# Results on lattice parameter c and formation energy for crystals of space group P-6 that contain tin

The following table gives calculated values for 9 crystals of space group P-6 that contain tin. The lattice parameter c and formation energy were computed with MACE-MPA-0, and all runs were performed with MACE.

```
crystal,c (Å),formation energy (eV/atom)
CaHgSnSe3,4.3815,-0.6061
Pt6SiGeSn,3.6912,-0.4184
Zr3Sn3P5N3,3.6791,-0.2253
Hf3Sn3P5N3,3.6602,-0.3112
Pd6SiGeSn,3.5667,-0.5898
Co6SiGeSn,3.4941,-0.0709
Ni6SiGeSn,3.3517,-0.3064
Ge3Sn3N8,3.2754,0.0875
Ge3Sn3P2N6,3.2344,0.1902
```

The values of formation energy are bounded by those of Ge3Sn3P2N6 and CaHgSnSe3, at 0.1902 eV/atom and −0.6061 eV/atom respectively. Where the lattice parameter c is larger, the formation energy is usually lower. One departure from the trend concerns Zr3Sn3P5N3 and Pd6SiGeSn. With a lattice parameter c of 3.6791 Å, Zr3Sn3P5N3 lies above Pd6SiGeSn at 3.5667 Å, but its formation energy, −0.2253 eV/atom, is higher than that of Pd6SiGeSn, −0.5898 eV/atom.